For 9 point defects in crystals that contain hydrogen, the gap between filled and empty levels and substitution energy were computed with PBE in SIESTA. The table shows them.

<table>
<tr><th>crystal</th><th>crystal structure</th><th>defect</th><th>gap between filled and empty levels (eV)</th><th>substitution energy (eV)</th></tr>
<tr><td>Ba3Na2SrLi2H12</td><td>P-4m2</td><td>Mg-doped, cell of 40 atoms</td><td>0.0</td><td>0.88</td></tr>
<tr><td>Zr2HCl</td><td>P-4m2</td><td>Ti-doped, cell of 32 atoms</td><td>0.0</td><td>0.34</td></tr>
<tr><td>NaAgH2O2</td><td>P2_12_12</td><td>Hg-doped, cell of 36 atoms</td><td>0.0</td><td>−0.28</td></tr>
<tr><td>Li2PtH4</td><td>I4/mmm</td><td>Ag-doped, cell of 28 atoms</td><td>0.0</td><td>3.09</td></tr>
<tr><td>RbNaH2O2</td><td>Pm</td><td>P-doped, +1% biaxial strain in the (001) plane, cell of 36 atoms</td><td>0.4</td><td>4.33</td></tr>
<tr><td>InHO2</td><td>Pmn2_1</td><td>P-doped, cell of 32 atoms</td><td>0.6</td><td>5.51</td></tr>
<tr><td>CsHSO4</td><td>P2_1/c</td><td>F-doped, cell of 28 atoms</td><td>1.2</td><td>0.34</td></tr>
<tr><td>CsAlH4</td><td>Pnma</td><td>Co-doped, cell of 24 atoms</td><td>2.2</td><td>0.78</td></tr>
<tr><td>Sc2H3F3</td><td>R32</td><td>Cl-doped, cell of 32 atoms</td><td>3.2</td><td>2.64</td></tr>
</table>

Averaged over the 3 crystals that contain sodium, the gap between filled and empty levels is 0.1 eV, against 1.2 eV for the rest. I see no clear link between the gap between filled and empty levels and the substitution energy here.